I calculated the minimum direct gaps for 13 crystals of three elements with optB88-vdW, using CP2K, and list the results below. All structures used here had first been relaxed with PBEsol. The mean atomic mass needs no calculation. I derived it from the formula of each crystal.

\begin{tabular}{lrrr}
\hline
crystal & structure & mean atomic mass (u) & minimum direct gap (eV) \\
\hline
LaYO3 & P3m1 & 55.2 & 4.46 \\
SrZrO3 & I4/mcm & 45.4 & 3.88 \\
ScAlN2 & Cm & 25.0 & 3.48 \\
Li2SnO3 & Cmc2\_1 & 30.1 & 2.40 \\
HfGeO3 & cubic perovskite & 59.8 & 2.00 \\
B3PN2 & I-4m2 & 15.2 & 1.85 \\
TiAg4S4 & I-42m & 67.5 & 1.69 \\
MgZn3O4 & Cm & 35.6 & 1.33 \\
InAlN2 & Cm & 42.5 & 1.31 \\
TiSi5C6 & P3m1 & 21.7 & 1.25 \\
HfSi5C6 & P3m1 & 32.6 & 1.16 \\
ZrSi5C6 & P3m1 & 25.3 & 0.73 \\
GaIn2N3 & P-3m1 & 56.9 & 0.62 \\
\hline
\end{tabular}

Of all entries, LaYO3 shows the largest minimum direct gap (4.46 eV) and GaIn2N3 the smallest (0.62 eV). The mean atomic mass and the minimum direct gap do not follow each other in any clear way here. Taking only the 5 crystals that contain oxygen, the mean minimum direct gap is 2.81 eV, compared with 1.51 eV for all other entries. In the series TiSi5C6 1.25 eV, ZrSi5C6 0.73 eV, HfSi5C6 1.16 eV, the minimum direct gap goes up at some steps and down at others.